## Computed density, volume per atom and formation energy for crystals that contain calcium

Below are 14 crystals that contain calcium. For each one the table gives the density, volume per atom and formation energy, as calculated with PBEsol in VASP 6.6.1.

```
crystal     structure  density (g/cm³)  volume per atom (Å³)  formation energy (eV/atom)
CaTl2Sn        P4/mmm             8.84                26.639                       −0.35
CaCuBi           Pnma             7.50                23.076                       −0.50
Ca3Zn4P4         Immm             4.20                18.191                       −0.63
CaAuAs         P6_3mc             7.96                21.699                       −0.89
CaMg3Se4        Pm-3m             4.11                21.679                       −1.41
Ca2Cu3O5         Immm             5.25                11.106                       −1.57
Ca6SiGeO2        Imm2             3.03                20.427                       −1.60
Ca2Cd2SO3      P4/mmm             5.13                15.585                       −1.72
Ca2NbBiO6      P4/mmm             5.41                14.662                       −2.20
Ca2TiPbO6      P4/mmm             5.47                13.096                       −2.33
SrCaScIrO6      F-43m             6.14                12.460                       −2.44
Ca4ZnO5          R-3m             3.99                12.729                       −2.71
Ca2MgP2O8        R-3m             3.45                10.889                       −2.81
SrCaZrVO6       F-43m             4.92                12.354                       −3.06
```

There is a general tendency for the formation energy to be higher in crystals whose volume per atom is larger. Exceptions exist. For Ca2TiPbO6, the volume per atom is 13.096 Å³ and the formation energy −2.33 eV/atom, for Ca2Cu3O5 they are 11.106 Å³ and −1.57 eV/atom, so the volume per atom of Ca2TiPbO6 is larger while its formation energy is lower.

A mean volume per atom of 13.701 Å³ applies to the 9 crystals that contain oxygen, against 22.257 Å³ for all other entries. At the top end of the volume per atom range sits CaTl2Sn with 26.639 Å³, and at the bottom end sits Ca2MgP2O8 with 10.889 Å³.

Whether every one of these crystals can be synthesised is not something these calculations answer, and a few are purely hypothetical.